Computed lattice parameter a and band gap across crystals of space group P1 that contain germanium

The following table gathers 10 crystals of space group P1 that contain germanium, together with their lattice parameter a and band gap as calculated at the r2SCAN level in VASP.

| crystal | a (Å) | band gap (eV) |
|---|---|---|
| SiGe | 5.7757 | 0.0 |
| MgGeSbAs | 7.4916 | 0.0 |
| ZnCu2GeS4 | 6.4743 | 0.7 |
| Zn2Ge2SbAsP2 | 5.6692 | 0.8 |
| Ag4SiGeS6 | 6.5285 | 1.3 |
| Ge2SnS5O | 5.6238 | 2.0 |
| ZrGe2S2O4 | 4.9038 | 2.8 |
| MgZn3Si2Ge2O12 | 5.2665 | 3.5 |
| SiGeSnO6 | 4.8782 | 3.7 |
| SiGeSO3 | 4.8951 | 4.2 |

Of all the crystals here, MgGeSbAs has the largest lattice parameter a (7.4916 Å), while SiGeSnO6 has the smallest (4.8782 Å). If you plot the band gap against the lattice parameter a, most points follow a falling trend, so a larger lattice parameter a usually means a smaller band gap. Not every pair follows the trend. Compare Ag4SiGeS6 and SiGe: the lattice parameter a is 6.5285 Å for Ag4SiGeS6 and 5.7757 Å for SiGe, while the band gap is 1.3 eV and 0.0 eV, so here the band gap is larger for the crystal whose lattice parameter a is larger.